Each row holds one of 10 point defects in crystals that contain niobium, together with its density of states near the Fermi level and outward shift of the neighbours. The values come from PBEsol calculations run in VASP.

| crystal | crystal structure | defect | DOS within 0.4 eV of the Fermi level (states/eV per atom) | mean outward shift of neighbours (Å) |
|---|---|---|---|---|
| Nb3Te4 | P6_3/m | Te-on-Nb antisite, cell of 28 atoms | 0.4 | 0.156 |
| ZrTiNbN3 | Imm2 | Nb vacancy, cell of 29 atoms | 0.4 | 0.073 |
| TaNbN | P31m | Ta vacancy, cell of 26 atoms | 0.4 | 0.034 |
| Nb3Al | Pm-3n | Nb-on-Al antisite, cell of 32 atoms | 1.1 | 0.023 |
| NbPd3 | I4/mmm | Nb-on-Pd antisite (site 2 of 2), cell of 36 atoms | 0.6 | 0.014 |
| TaNbN2 | Pmm2 | Nb-on-Ta antisite (site 1 of 2), cell of 24 atoms | 0.1 | 0.009 |
| Nb3Sb | Pm-3n | Nb vacancy, cell of 31 atoms | 0.7 | 0.002 |
| TaNbAl12Mo2 | Pmmm | Al vacancy (site 2 of 6), cell of 31 atoms | 0.3 | -0.047 |
| ZrHfNb2O8 | Pm | O vacancy (next to 3 Nb and 1 Zr), cell of 23 atoms | 0.4 | -0.094 |
| NbReSi | P-62m | Re vacancy, cell of 26 atoms | 0.5 | -0.180 |

No clear connection between outward shift of the neighbours and density of states near the Fermi level can be seen in these data.